The table below lists the minimum direct gap and ionisation energy of 17 films with (11-20) faces, all calculated at the LDA level with VASP 6.6.1.

```
crystal,crystal structure,film,minimum direct gap (eV),ionisation energy (eV)
Li5Br2Cl3(11-20),R-3m,5.4 Å,4.15,6.253
ScZnAlO4(11-20),R3m,8.0 Å,3.23,6.127
MgHgSe2(11-20),P3m1,4.3 Å,2.10,6.111
K2BrCl(11-20),R-3m,4.4 Å,4.28,6.055
Mg2ZnCdO4(11-20),P3m1,4.9 Å,1.84,5.922
MgZn2O3(11-20),P3m1,4.8 Å,1.92,5.918
InN(11-20),wurtzite,3.5 Å,1.22,5.698
ZnSiN2(11-20),R3m,9.1 Å,1.21,5.637
GaAuTe2(11-20),P3m1,4.4 Å,1.77,5.521
Zn2CdTe3(11-20),P3m1,6.5 Å,1.66,5.388
AlIn4As2P3(11-20),R3m,6.2 Å,0.61,5.375
LuScO3(11-20),P3m1,3.4 Å,3.22,5.289
GaInSb2(11-20),P3m1,6.6 Å,0.87,5.095
Al4C3(11-20),R-3m,5.0 Å,0.40,4.852
CaZrO3(11-20),P3m1,7.1 Å,3.66,4.837
Si3GeSnC3(11-20),P3m1,6.7 Å,0.58,4.801
Ge2SnTe2Se(11-20),P3m1,6.2 Å,0.51,4.770
```

In most cases, the crystal with the larger minimum direct gap of a given pair is also the one with the higher ionisation energy. Compare CaZrO3(11-20) with InN(11-20). With 3.66 eV against 1.22 eV, CaZrO3(11-20) has a larger minimum direct gap, yet its ionisation energy of 4.837 eV is lower than the 5.698 eV of InN(11-20). The 3 crystals that contain magnesium have a mean ionisation energy of 5.984 eV, the remainder one of 5.407 eV. The ionisation energy is highest for Li5Br2Cl3(11-20), with 6.253 eV, and lowest for Ge2SnTe2Se(11-20), with 4.770 eV.